### Computed density of states near the Fermi level and work function for a set of films that contain carbon

Listed below are the density of states near the Fermi level and work function of 7 films that contain carbon, as obtained from calculations at the optB88-vdW level with SIESTA. Prior to these calculations, all structures were relaxed with r2SCAN.

| crystal | crystal structure | film | DOS within 0.2 eV of the Fermi level (states/eV per atom) | work function (eV) |
|---|---|---|---|---|
| HfTi2CN2(10-10) | P-3m1 | 8.0 Å | 0.413 | 3.8 |
| Ta2NbC3(10-10) | P-3m1 | 10.9 Å | 0.416 | 4.1 |
| Ge3Sn2C(11-20) | P3m1 | 5.9 Å | 0.457 | 4.5 |
| Nb2C(11-20) | CdI2 type | 7.8 Å | 0.616 | 3.2 |
| Nb2Cr2CN(110) | P4mm | 8.6 Å | 0.616 | 4.2 |
| RuC2(100) | Pmmn | 6.4 Å | 0.669 | 4.7 |
| TiTaC(11-20) | P3m1 | 6.1 Å | 0.809 | 3.1 |

With a work function of 4.7 eV, RuC2(100) stands at the top of the set. TiTaC(11-20) stands at the bottom, with 3.1 eV. Within this set, the work function offers no reliable guide to the density of states near the Fermi level.